This table holds calculated minimum optical phonon frequency, formation energy and mean nearest-neighbour distance for 12 crystals of four elements. The calculations used PET-MAD-S 1.6 and were run in UPET. The mean atomic mass column is derived from the formulas, not from the calculations.

```
crystal,structure,min. optical phonon at Γ (cm⁻¹),formation energy (eV/atom),mean atomic mass (u),mean nearest-neighbour distance (Å)
GaSbAsP,Pmm2,51.47,0.15,74.34,2.4977
MgCd3Se2S2,Cm,39.72,-0.98,72.95,2.5275
ZrSi4Ge4C,Cm,39.32,0.18,50.61,2.2096
ZnCu2PbS4,Ama2,35.80,-0.45,65.99,2.3364
Mg5Cd5Se8S2,Cm,28.05,-1.14,68.97,2.5634
Mg2Cd2HgTe5,R3m,14.77,-0.71,111.20,2.8147
Y3AgAs2Te2,P-4m2,14.71,-1.12,97.45,2.8126
Sc2Sn2Te4Se,Cm,14.17,-0.93,101.86,2.8630
Ba2ZrHfTe6,P-3m1,-46.79,-1.40,131.00,3.0803
CsRbPb2F6,P4/mmm,-64.71,-2.70,74.68,2.5760
ZnSn2Pb3S6,P4mm,-156.01,-0.56,93.06,2.6485
Ag3Bi2PSe6,P-3m1,-189.41,-0.17,103.86,2.8308
```

Where the mean nearest-neighbour distance is larger, the minimum optical phonon frequency is mostly lower. Mg2Cd2HgTe5 does not follow this: its mean nearest-neighbour distance is larger than that of CsRbPb2F6 (2.8147 Å against 2.5760 Å), yet its minimum optical phonon frequency is higher (14.77 cm⁻¹ against −64.71 cm⁻¹). Another exception concerns Sc2Sn2Te4Se and ZnSn2Pb3S6: Sc2Sn2Te4Se has the larger mean nearest-neighbour distance (2.8630 Å against 2.6485 Å), yet its minimum optical phonon frequency of 14.17 cm⁻¹ is higher than the −156.01 cm⁻¹ of ZnSn2Pb3S6. Mg2Cd2HgTe5 and Ag3Bi2PSe6 have nearly the same mean nearest-neighbour distance (2.8147 Å and 2.8308 Å) but clearly different values of the minimum optical phonon frequency (14.77 cm⁻¹ and −189.41 cm⁻¹). The minimum optical phonon frequency is highest for GaSbAsP (51.47 cm⁻¹) and lowest for Ag3Bi2PSe6 (−189.41 cm⁻¹).

Negative values in the table below stand for imaginary frequencies. Where one appears, the structure is not stable in the form given. Whether each of these crystals can actually be made is not something these calculations show, and some exist only on paper.